The table lists 15 films that contain silicon together with their mean nearest-neighbour distance and work function, calculated with PBEsol in VASP.

```
crystal         crystal structure                    film  mean nearest-neighbour distance (Å)  work function (eV)
CaMgSi(010)                  Pnma                   4.4 Å                                 2.71               2.793
TaAlSi(001)                     –  8 Å, Al at the surface                                 2.67               3.223
YbSi(001)                    Cmcm                   3.8 Å                                 2.65               2.979
Ta2Si3Ge(010)                Amm2                   4.6 Å                                 2.56               4.438
ZrSiS(100)                 P4/nmm                   8.8 Å                                 2.55               4.515
CaPd2SiAs(100)                  –  9 Å, Si at the surface                                 2.55               4.130
HfMoSi(100)                  Pnma                   3.5 Å                                 2.54               3.616
LaOs2Si2(100)              I4/mmm                   6.3 Å                                 2.54               4.170
MoSi2(100)                 I4/mmm                   6.4 Å                                 2.53               4.752
CePt2Si2(100)              P4/nmm                   8.4 Å                                 2.52               4.118
ZrPtSi2(010)               Pmc2_1                   6.9 Å                                 2.51               3.062
TiPdSi2(010)               P2_1/m                   7.0 Å                                 2.41               4.544
PtSi(100)                    Pnma                  11.2 Å                                 2.39               5.053
Co2SiGe(001)                 P2_1                   4.5 Å                                 2.27               4.670
SiPbC2(11-20)                 R3m                   8.5 Å                                 1.95               4.577
```

The work function ranges from 2.793 eV for CaMgSi(010) to 5.053 eV for PtSi(100). Crystals with a larger work function tend to have a smaller mean nearest-neighbour distance. The tendency does not hold for Ta2Si3Ge(010) and ZrPtSi2(010). With a work function of 4.438 eV, Ta2Si3Ge(010) exceeds ZrPtSi2(010) (3.062 eV), but the mean nearest-neighbour distance of Ta2Si3Ge(010), 2.56 Å, is larger than that of ZrPtSi2(010), 2.51 Å.